## Calculated outward shift of the neighbours, gap between filled and empty levels, maximum shift of a host atom and defect formation energy of point defects in crystals that contain titanium

The following values are calculated, not measured: outward shift of the neighbours, gap between filled and empty levels, maximum shift of a host atom and defect formation energy for 12 point defects in crystals that contain titanium, obtained with r2SCAN in VASP 6.6.1.

```
crystal     crystal structure                                             defect  mean outward shift of neighbours (Å)  gap between filled and empty levels (eV)  max. shift of a host atom (Å)  defect formation energy (eV)
TiSiC2                   P3m1  Si-on-Ti antisite (site 2 of 2), cell of 32 atoms                                 -0.11                                     1.315                           0.15                         0.487
Ba2ZrTiO6               Fm-3m                Ti-on-Zr antisite, cell of 40 atoms                                 -0.07                                     2.853                           0.16                         1.032
TiZn                CsCl type                       Ti vacancy, cell of 31 atoms                                 -0.16                                     0.000                           0.16                         1.565
HfTiS4                     Pc          S vacancy (site 1 of 4), cell of 23 atoms                                  0.19                                     0.018                           0.63                         2.354
TiO2                     Pbcn                       Ti vacancy, cell of 23 atoms                                  0.15                                     0.298                           0.33                         5.941
HfTi2VO8                   Pm          O vacancy (site 6 of 8), cell of 23 atoms                                 -0.01                                     0.640                           0.21                         6.102
ZrHfTi2O8                  P2          O vacancy (site 2 of 4), cell of 23 atoms                                 -0.14                                     0.539                           0.15                         6.265
Mg4HfTiO8              P222_1          O vacancy (site 1 of 4), cell of 27 atoms                                 -0.01                                     1.021                           0.11                         7.156
HfTi2Si3C6               P31m                       Si vacancy, cell of 35 atoms                                  0.30                                     0.191                           0.44                         7.250
BaSr2Ti3O9              P-3m1                       Sr vacancy, cell of 29 atoms                                  0.03                                     0.000                           0.14                         9.780
MgTiO3                   C2/m                       Ti vacancy, cell of 29 atoms                                  0.21                                     0.311                           0.62                        15.207
HfTiO4                 Pmc2_1                       Ti vacancy, cell of 23 atoms                                  0.37                                     0.636                           1.12                        16.396
```

The outward shift of the neighbours ranges from -0.16 Å for the Ti vacancy in TiZn to 0.37 Å for the Ti vacancy in HfTiO4. There is a general tendency for the outward shift of the neighbours to be larger in crystals whose maximum shift of a host atom is larger, with some departures. One departure from the trend: the Ti vacancy in TiZn has a larger maximum shift of a host atom than the O vacancy in Mg4HfTiO8 (0.16 Å versus 0.11 Å), while its outward shift of the neighbours is smaller (-0.16 Å versus -0.01 Å). Likewise, the Ti-on-Zr antisite in Ba2ZrTiO6 has a larger maximum shift of a host atom than the Sr vacancy in BaSr2Ti3O9 (0.16 Å compared with 0.14 Å), while the outward shift of the neighbours of the Ti-on-Zr antisite in Ba2ZrTiO6, -0.07 Å, is smaller than the 0.03 Å found for the Sr vacancy in BaSr2Ti3O9. The defects are neutral, and their energies refer to atoms exchanged with the pure elements.